Using the unnamed code with r2SCAN, the transverse speed of sound, elastic constant C12 and Young's modulus were calculated for 11 crystals of two elements, and the results are gathered in the table.

<table>
<tr><th>crystal</th><th>structure</th><th>transverse speed of sound (km/s)</th><th>C12 (GPa)</th><th>Young's modulus (GPa)</th></tr>
<tr><td>WN2</td><td>P-6m2</td><td>4.427</td><td>196.3</td><td>597</td></tr>
<tr><td>ZrBe5</td><td>P6/mmm</td><td>5.766</td><td>83.2</td><td>276</td></tr>
<tr><td>RuGe</td><td>CsCl type</td><td>2.677</td><td>133.2</td><td>205</td></tr>
<tr><td>FeMo</td><td>CsCl type</td><td>2.823</td><td>169.9</td><td>195</td></tr>
<tr><td>Hf3Ge</td><td>Pm-3n</td><td>2.002</td><td>61.4</td><td>134</td></tr>
<tr><td>OsPb</td><td>P2_13</td><td>1.605</td><td>123.2</td><td>121</td></tr>
<tr><td>Cu3N</td><td>ReO3 type</td><td>2.564</td><td>59.9</td><td>112</td></tr>
<tr><td>NiGe2</td><td>fluorite</td><td>2.208</td><td>100.9</td><td>98</td></tr>
<tr><td>Zn2Ge</td><td>antifluorite</td><td>1.843</td><td>64.9</td><td>59</td></tr>
<tr><td>Cd2Ge</td><td>antifluorite</td><td>1.427</td><td>47.8</td><td>40</td></tr>
<tr><td>Cu2S</td><td>Pn-3m</td><td>0.614</td><td>71.2</td><td>5</td></tr>
</table>

The elastic constant C12 spans from 47.8 GPa for Cd2Ge up to 196.3 GPa for WN2. There is a general trend for the elastic constant C12 to be higher where the Young's modulus is higher. Hf3Ge does not fit this tendency: its Young's modulus is higher than that of NiGe2 (134 GPa against 98 GPa), yet its elastic constant C12 is lower (61.4 GPa against 100.9 GPa).